### Calculated Fermi velocity and density of states near the Fermi level for crystals of space group F-43m

The table lists 9 crystals of space group F-43m with their Fermi velocity and density of states near the Fermi level. We calculated these values with WC, using Quantum ESPRESSO 7.5. We used structures relaxed previously with r2SCAN. The mean atomic mass is not a computed result. It follows directly from the chemical formula.

```
crystal  mean atomic mass (u)  mean Fermi velocity (×10⁵ m/s)  DOS within 0.2 eV of the Fermi level (states/eV per atom)
Fe2IrSn                 105.7                            3.77                                                       0.59
Fe2CoSn                  72.3                            3.23                                                       0.75
Li2InPd                  58.8                            8.86                                                       0.37
Fe2RuSn                  82.9                            3.16                                                       0.67
InCd2Pd                 111.5                           11.23                                                       0.26
Fe2PtSn                 106.4                            4.90                                                       0.49
Fe2NiSn                  72.3                            3.73                                                       0.67
Li2InNi                  46.8                            6.76                                                       0.47
Mg2InPd                  67.5                           11.18                                                       0.25
```

We observe an inverse trend between the Fermi velocity and the density of states near the Fermi level. Exceptions may occur. Fe2CoSn and Fe2RuSn run against this trend. Fe2CoSn has the higher Fermi velocity (3.23 ×10⁵ m/s against 3.16 ×10⁵ m/s). Yet its density of states near the Fermi level is higher (0.75 states/eV per atom against 0.67 states/eV per atom).